Minimum optical phonon frequency and formation energy of crystals that contain carbon

The table lists the minimum optical phonon frequency and formation energy of 9 crystals that contain carbon, calculated with PBE in CP2K.

```
crystal,min. optical phonon at Γ (cm⁻¹),formation energy (eV/atom)
Si2SnCO8 (Immm),-469,-1.26
MoC2 (I4/mmm),-76,0.92
Ge3C (P2/m),56,0.55
Ge3C (Pmn2_1),64,0.46
TaNbC2 (Imm2),115,-0.24
Ta2C (CdI2 type),124,-0.70
ScTaC2 (R-3m),180,-0.78
V2C (CdI2 type),210,-0.52
TiAlC2 (P4/mmm),217,-0.09
```

In this set the minimum optical phonon frequency does not follow the formation energy in any clear way. TiAlC2 has the highest minimum optical phonon frequency in the table, at 217 cm⁻¹, and Si2SnCO8 the lowest, at -469 cm⁻¹.

A negative frequency in the phonon table stands for an imaginary frequency. An imaginary mode means the structure is not stable in this form.